Values of band gap, effective hole mass and volume per atom for crystals that contain tin

This table covers 8 crystals that contain tin. For each crystal it gives band gap, effective hole mass and volume per atom, as calculated with r2SCAN in VASP 6.6.1.

```
crystal                band gap (eV)  hole mass (mₑ)  volume per atom (Å³)
LiAlSn (half-Heusler)           0.33             0.1                  21.9
TiSn3Se2S6 (C2)                 0.50             0.6                  23.8
Zr3TiPd4Sn4 (P-43m)             0.57             0.6                  21.0
TiSn3Se4S4 (Cm)                 0.37             0.8                  24.7
Si2GeSnO8 (Pmmm)                3.16             1.4                   9.3
PtSnO4 (P2/m)                   0.37             1.6                  11.6
WSnO5 (Pmn2_1)                  1.14             2.7                  14.1
TiSiSn2O8 (P3m1)                3.73             3.1                  24.3
```

The band gap ranges from 0.33 eV for LiAlSn to 3.73 eV for TiSiSn2O8. The effective hole mass and the band gap tend to rise together in this table.

Compare PtSnO4 with Zr3TiPd4Sn4. The effective hole mass of PtSnO4 is larger: 1.6 mₑ against 0.6 mₑ. The band gap of PtSnO4 is smaller: 0.37 eV against 0.57 eV. In the table, 4 crystals contain oxygen. Their mean band gap is 2.10 eV, against 0.44 eV for the rest.